# Density, birefringence, electronic permittivity and effective hole mass for a set of crystals that contain tin

This table contains calculated values of density, birefringence, electronic permittivity and effective hole mass for 6 crystals that contain tin. All calculations were done in VASP using PBEsol.

| crystal | structure | density (g/cm³) | birefringence, extraordinary less ordinary index | electronic relative permittivity | hole mass (mₑ) |
|---|---|---|---|---|---|
| Sn3PbF8 | Pm-3m | 6.03 | 0.000 | 3.8 | 2.84 |
| TiSi2SnO8 | I-4m2 | 4.76 | 0.023 | 4.8 | 1.93 |
| SnF2 | P4_12_12 | 4.99 | 0.005 | 3.7 | 1.71 |
| TiCd2SnO6 | R3 | 6.51 | −0.139 | 5.4 | 1.24 |
| TaIrSn | half-Heusler | 13.94 | 0.000 | 18.4 | 0.69 |
| Si7SnC8 | P3m1 | 3.88 | 0.092 | 7.5 | 0.62 |

The effective hole mass ranges from 0.62 mₑ for Si7SnC8 to 2.84 mₑ for Sn3PbF8. A larger effective hole mass usually goes together with a lower electronic permittivity in this table. This does not hold for Sn3PbF8 and SnF2: Sn3PbF8 has the larger effective hole mass of the two, 2.84 mₑ compared with 1.71 mₑ, while its electronic permittivity of 3.8 is higher than the 3.7 of SnF2.